The table below lists the density, formation energy and mean nearest-neighbour distance of 16 crystals of space group Cm that contain lead, calculated with PET-OMAD-S in UPET. The mean atomic mass column needs no calculation of the crystal. The formula fixes it.

```
crystal       density (g/cm³)  formation energy (eV/atom)  mean nearest-neighbour distance (Å)  mean atomic mass (u)
MgPb3Se2S2              7.214                      -0.718                               2.7886                108.50
CdPbS2                  7.058                      -0.536                               2.7562                 95.93
Sn5Pb5Te4S6             6.947                      -0.409                               2.8824                116.62
Pb6Se5S                 6.737                      -0.407                               2.9392                139.18
Cu2HgPbSeS3             6.588                      -0.220                               2.3568                 88.75
Zr3HfPb8               11.845                      -0.063                               3.0728                175.81
Ge9Pb                   5.863                       0.076                               2.4809                 86.09
Si3Ge6SnPb2             5.722                       0.159                               2.4916                 87.76
GeSn3Pb3                7.011                       0.160                               2.7931                150.05
Si3Ge2PbC2              5.790                       0.263                               2.0967                 57.59
Si2Ge2PbC               6.019                       0.312                               2.2015                 70.11
Si3GeSnPb3              6.388                       0.316                               2.5479                112.15
Si2SnPbC2               6.213                       0.397                               2.0845                 67.68
Si4GeSn2PbC4            5.538                       0.408                               2.0605                 56.47
GePb4C3                 9.666                       0.791                               2.0864                117.18
GeSnPb3C3               8.615                       1.142                               2.2899                106.12
```

The highest formation energy in the table belongs to GeSnPb3C3 (1.142 eV/atom), the lowest to MgPb3Se2S2 (-0.718 eV/atom). There is a clear tendency in the table. Crystals whose formation energy is higher usually have a mean nearest-neighbour distance that is smaller. Not every pair follows this. For Zr3HfPb8 and MgPb3Se2S2 the formation energy is -0.063 eV/atom and -0.718 eV/atom, and the mean nearest-neighbour distance is 3.0728 Å and 2.7886 Å, so Zr3HfPb8 has the higher formation energy but the larger mean nearest-neighbour distance. Mean formation energy: -0.458 eV/atom for the 5 crystals that contain sulfur, 0.360 eV/atom for all others.